We calculated the minimum direct gaps for 17 crystals of space group Pm that contain sulfur using HSE06@PBE in GPAW 26.7.0, and the results are gathered in the table. Be aware that the structures were not relaxed with the same method. The relaxation was done earlier with PBE. The mean atomic mass is not a calculated result. It follows directly from the chemical formula.

```
crystal      minimum direct gap (eV)  mean atomic mass (u)
Cd2SeSO8                         4.3                 38.65
Na2H2SO                          4.2                 16.01
KNaH2S2                          3.9                 21.37
BaCa7Zn4S12                      3.5                 44.34
BaSr7Zn4S12                      3.4                 58.20
Mg3Zn4CdS8                       3.2                 43.96
Mg2Zn2SeS3                       2.9                 44.32
Al4Te2SeS                        2.2                 59.27
BaZn4Pb7S12                      2.1                 93.08
Ga2Tl2SeS3                       1.8                 90.42
Zn3CdTe3S                        1.5                 90.43
Zn4TeSe2S                        1.5                 72.39
ZnCd3Se2S2                       1.5                 78.08
ZnCd5Se5S                        1.3                 87.86
Cd4TeSe2S                        1.0                 95.91
GaTlTeS                          0.8                108.44
MgHg3SeS3                        0.8                100.15
```

As a rough rule in this set, the larger the minimum direct gap, the lower the mean atomic mass, with some pairs breaking the pattern. The trend does not hold for BaZn4Pb7S12 compared with Zn4TeSe2S. Although BaZn4Pb7S12 has the larger minimum direct gap, 2.1 eV against 1.5 eV, its mean atomic mass of 93.08 u is higher than the 72.39 u of Zn4TeSe2S. There is also an exception in BaCa7Zn4S12 relative to Mg3Zn4CdS8. Its minimum direct gap of 3.5 eV is larger than the 3.2 eV of Mg3Zn4CdS8, but its mean atomic mass of 44.34 u is higher than Mg3Zn4CdS8's 43.96 u. Among these crystals, 5 contain tellurium. Their mean minimum direct gap is 1.4 eV, while the rest have a mean minimum direct gap of 2.7 eV. Whether a crystal in this list can be made is a separate question that such calculations do not answer, and some exist only on paper.